Tungsten-doped crystals and their density of states near the Fermi level and substitution energy

We consider 7 tungsten-doped crystals. Their density of states near the Fermi level and substitution energy were calculated with the unnamed plane-wave code at the r2SCAN level and are listed below.

| crystal | crystal structure | defect | DOS within 0.4 eV of the Fermi level (states/eV per atom) | substitution energy (eV) |
|---|---|---|---|---|
| HfB2 | P6/mmm | W-doped, cell of 24 atoms | 0.2 | 2.881 |
| Zr2HfTiSi4 | Pm | W-doped, cell of 32 atoms | 0.3 | 2.181 |
| Zr2HfTiN4 | P2/m | W-doped, cell of 32 atoms | 0.3 | 3.727 |
| ZrHfC | Pmn2_1 | W-doped, cell of 24 atoms | 0.5 | 0.894 |
| NbMoN2 | P-6m2 | W-doped, cell of 36 atoms | 0.6 | 0.372 |
| Ti6Ga2C | P4/mmm | W-doped, cell of 36 atoms | 0.9 | 0.491 |
| Nb3Pt | Pm-3n | W-doped, cell of 32 atoms | 1.0 | 0.703 |

W-doped Zr2HfTiN4 shows the highest substitution energy in the table (3.727 eV), while the lowest belongs to W-doped NbMoN2 (0.372 eV). On the whole, the crystals with the higher substitution energy are those with the lower density of states near the Fermi level. Not every pair follows this pattern. For W-doped Nb3Pt the substitution energy is 0.703 eV and for W-doped NbMoN2 it is 0.372 eV, so W-doped Nb3Pt has the higher substitution energy, yet the density of states near the Fermi level of W-doped Nb3Pt, 1.0 states/eV per atom, is higher than the 0.6 states/eV per atom of W-doped NbMoN2. All defects considered are neutral. Their energies are given for atoms exchanged with the pure elements.